## Calculated minimum direct gap, lattice parameter c and maximum zone-centre phonon frequency without LO shift across crystals of space group P4/nmm that contain fluorine

This table covers 9 crystals of space group P4/nmm that contain fluorine. Its columns show the minimum direct gap, lattice parameter c and maximum zone-centre phonon frequency without LO shift. Each value is the result of a calculation with LDA, done in VASP.

| crystal | minimum direct gap (eV) | c (Å) | max. phonon at Γ, no LO shift (cm⁻¹) |
|---|---|---|---|
| CaClF | 5.33 | 6.63 | 357.51 |
| BaLiTeF | 2.50 | 9.39 | 376.83 |
| BaAgTeF | 1.59 | 9.26 | 248.12 |
| BaCuSF | 1.45 | 8.87 | 311.57 |
| BaCuSeF | 1.28 | 8.93 | 286.14 |
| BaCdPF | 0.97 | 9.21 | 300.02 |
| BaCdAsF | 0.83 | 9.25 | 262.06 |
| BaCuTeF | 0.78 | 9.11 | 258.24 |
| BaAuTeF | 0.57 | 8.92 | 237.56 |

Sort the crystals by minimum direct gap, and the maximum zone-centre phonon frequency without LO shift mostly climbs along with it. The tendency does not hold for BaAgTeF and BaCdPF. With 1.59 eV against 0.97 eV, BaAgTeF has the larger minimum direct gap, but with 248.12 cm⁻¹ against 300.02 cm⁻¹, its maximum zone-centre phonon frequency without LO shift is lower. Look at BaCuTeF 0.78 eV, BaAgTeF 1.59 eV, BaAuTeF 0.57 eV. Only one element changes, down a single group, yet the minimum direct gap changes direction along the way. The minimum direct gap ranges from 0.57 eV for BaAuTeF up to 5.33 eV for CaClF.